Calculated lattice parameter a and minimum direct gap of crystals with the zinc-blende structure

Each row gives one of 11 crystals with the zinc-blende structure. The columns hold the lattice parameter a and minimum direct gap, as calculated with r2SCAN+D3(BJ)-ATM in the unnamed plane-wave code.

| crystal | a (Å) | minimum direct gap (eV) |
|---|---|---|
| InAs | 6.085 | 0.15 |
| InP | 5.885 | 1.09 |
| ZnTe | 6.085 | 1.86 |
| ZnSe | 5.643 | 1.92 |
| GaP | 5.432 | 2.45 |
| ZnS | 5.369 | 2.75 |
| BSb | 5.231 | 2.94 |
| BAs | 4.769 | 3.45 |
| BP | 4.523 | 3.62 |
| AlP | 5.461 | 4.00 |
| BN | 3.604 | 9.61 |

The largest minimum direct gap here is 9.61 eV, for BN. The smallest is 0.15 eV, for InAs. In this table, the minimum direct gap tends to be smaller where the lattice parameter a is larger. AlP has a larger lattice parameter a than BSb, at 5.461 Å against 5.231 Å. Yet its minimum direct gap is larger, at 4.00 eV against 2.94 eV. Split the table into the 4 crystals that contain boron and the rest. The mean minimum direct gap is 4.91 eV for the first group and 2.03 eV for the second. BP 3.62 eV, AlP 4.00 eV, GaP 2.45 eV, InP 1.09 eV: one element is replaced by the one below it in the same group. The minimum direct gap follows no single direction.